Using SIESTA and WC, I worked out the density of states near the Fermi level and work function of 11 films that contain aluminium. The results are gathered in the table. Before these calculations, I had relaxed the crystal structures with PBE.

```
crystal          crystal structure                     film  DOS within 0.2 eV of the Fermi level (states/eV per atom)  work function (eV)
Al4CuRu(100)                P4/nmm                    4.1 Å                                                      0.597                 4.3
Al2CoCuRu2(100)               Cmmm                    8.2 Å                                                      1.108                 4.6
Al5Co2(100)                   C2/m                   12.6 Å                                                      0.471                 4.2
Ti3AlSi2(100)                    –  10 Å, Al at the surface                                                      0.690                 3.0
Al5Ni3Cu2(110)              P4/mmm                    8.3 Å                                                      0.395                 4.6
AlCuH4(100)                   Cmmm                    8.8 Å                                                      0.098                 4.2
NbAlC2(0001)                     –   9 Å, Al at the surface                                                      0.272                 5.0
AlCo(001)                    P2_13                    9.2 Å                                                      1.222                 4.4
AlCu(100)                     C2/m                   15.9 Å                                                      0.264                 3.9
GaAlSb2(010)                    Cm                    5.6 Å                                                      0.360                 4.3
YAlNi(10-10)                 P-62m                    6.0 Å                                                      0.851                 2.4
```

Here the density of states near the Fermi level and the work function appear to go their own ways. AlCo(001) has the highest density of states near the Fermi level here (1.222 states/eV per atom), while AlCuH4(100) sits at the other end with 0.098 states/eV per atom. Averaging the density of states near the Fermi level gives 0.934 states/eV per atom for the 3 crystals that contain cobalt and 0.441 states/eV per atom for all the others.